Calculated minimum direct gap and formation energy of crystals that contain magnesium

The table lists the minimum direct gap and formation energy of 14 crystals that contain magnesium, calculated with LDA in CP2K.

| crystal | structure | minimum direct gap (eV) | formation energy (eV/atom) |
|---|---|---|---|
| MgPbSe2 | R-3m | 0.74 | -0.83 |
| MgPbTeSe | R3m | 0.88 | -0.69 |
| Mg5ZnSe6 | C2/m | 1.10 | -1.07 |
| MgGeAsP | I2_12_12_1 | 1.25 | -0.26 |
| MgSiAsP | I2_12_12_1 | 1.30 | -0.34 |
| MgCdSi2P4 | I-4 | 1.33 | -0.31 |
| Mg4CdHgO6 | P2/m | 1.35 | -2.10 |
| Mg2Zn2CdTe5 | I-4m2 | 1.36 | -0.55 |
| Na2MgSe2 | Ibam | 1.92 | -1.09 |
| MgCdI2Br2 | Pmm2 | 2.12 | -1.22 |
| Mg5Se2S3 | R3m | 2.41 | -1.32 |
| Mg2SeS | Cm | 2.57 | -1.30 |
| MgTiO3 | R-3 | 3.67 | -3.24 |
| MgCdCl4 | C2/m | 3.73 | -1.63 |

MgCdCl4 has the largest minimum direct gap, 3.73 eV, while MgPbSe2 has the smallest, 0.74 eV. The minimum direct gap and the formation energy tend to move in opposite directions: a larger minimum direct gap usually goes with a lower formation energy. The tendency does not hold for MgCdSi2P4 and MgPbSe2. Although the minimum direct gap of MgCdSi2P4, 1.33 eV, is larger than that of MgPbSe2, 0.74 eV, its formation energy of -0.31 eV/atom is higher than the -0.83 eV/atom of MgPbSe2. The minimum direct gap hardly differs between MgCdSi2P4 (1.33 eV) and Mg4CdHgO6 (1.35 eV), while the formation energy does: -0.31 eV/atom against -2.10 eV/atom.